The table lists 7 crystals that contain iodine together with their Debye temperature and elastic constant C44, as calculated with SevenNet-0 in SevenNet.

| crystal | elastic Debye temperature (K) | C44 (GPa) |
|---|---|---|
| RbLi2BiI6 (Fm-3m) | 116.45 | 2.7 |
| KGeI2Br (P4/mmm) | 156.29 | 6.8 |
| CsTlI3 (cubic perovskite) | 67.63 | 1.7 |
| Cs2LiLaI6 (Fm-3m) | 103.09 | 5.1 |
| CsCdI3 (cubic perovskite) | 126.06 | 7.2 |
| LiI3O8 (P-4) | 184.85 | 6.9 |
| CsRb3I2Br2 (I4/mmm) | 83.90 | 0.7 |

Where the elastic constant C44 is higher, the Debye temperature is usually higher too. A case that breaks the pattern is CsTlI3 next to CsRb3I2Br2. Its elastic constant C44 is higher, 1.7 GPa compared with 0.7 GPa, and still its Debye temperature is lower, 67.63 K compared with 83.90 K. Splitting the table, we find a mean Debye temperature of 95.17 K for the 4 crystals that contain caesium and 152.53 K for the others. Of the crystals in the table, LiI3O8 has the highest Debye temperature, at 184.85 K, and CsTlI3 the lowest, at 67.63 K.